### Crystals that contain cobalt: density and maximum zone-centre phonon frequency without LO shift

The table below holds 8 crystals that contain cobalt. Its columns give the density and maximum zone-centre phonon frequency without LO shift. The values come from calculations with MACE-MPA-0 in MACE 0.3.16.

```
crystal             density (g/cm³)  max. phonon at Γ, no LO shift (cm⁻¹)
CoGe2 (fluorite)                7.5                                 216.2
CoAuSe2 (R3m)                   7.9                                 231.3
NbFeCo3Cu3 (P-4m2)              8.8                                 237.7
CoCu2Ag (C2/m)                  9.1                                 219.0
CoNi2Ru (R3m)                   9.7                                 257.1
Co2Pd (CdI2 type)               9.8                                 251.4
MnCo3Ni3Pt (P-4m2)             10.6                                 233.5
FeCo4W3P4 (Pm)                 11.5                                 414.9
```

- FeCo4W3P4 has the highest density here, 11.5 g/cm³. CoGe2 has the lowest, 7.5 g/cm³.
- Crystals with a higher density mostly have a higher maximum zone-centre phonon frequency without LO shift as well. This is a tendency, not a strict rule.
- An exception appears with MnCo3Ni3Pt and CoNi2Ru. Of the two, MnCo3Ni3Pt has the higher density: 10.6 g/cm³ versus 9.7 g/cm³. Its maximum zone-centre phonon frequency without LO shift, however, is lower: 233.5 cm⁻¹ versus 257.1 cm⁻¹.